This record gives calculated formation energy, Debye temperature and longitudinal speed of sound for 9 crystals of space group Cm. The calculations were run in SevenNet 0.13.0 with SevenNet-l3i5. The mean atomic mass was not a result of the calculations. It followed from the chemical formula.

```
crystal    formation energy (eV/atom)  elastic Debye temperature (K)  mean atomic mass (u)  longitudinal speed of sound (km/s)
Al5CuPt                        −0.397                            304                  56.2                               5.021
ZrW3Si5                        −0.314                            334                  87.0                               5.216
MgZnCdO3                       −1.674                            352                  41.7                               5.529
AlGaIn6N8                      −0.176                            417                  56.1                               5.875
YScGa4N6                       −0.845                            473                  41.4                               6.595
Al2CoNi                        −0.603                            479                  42.9                               6.677
Y2SiGeO7                       −2.906                            481                  35.5                               6.825
Mg2SiGeO6                      −2.438                            640                  24.5                               7.402
Sc2AlGaN4                      −1.238                            712                  30.3                               8.454
```

The ranking by longitudinal speed of sound matched the ranking by Debye temperature for every crystal in the table. No conclusion was drawn on whether all listed crystals could be made, since calculations of this kind did not address that, and some were hypothetical.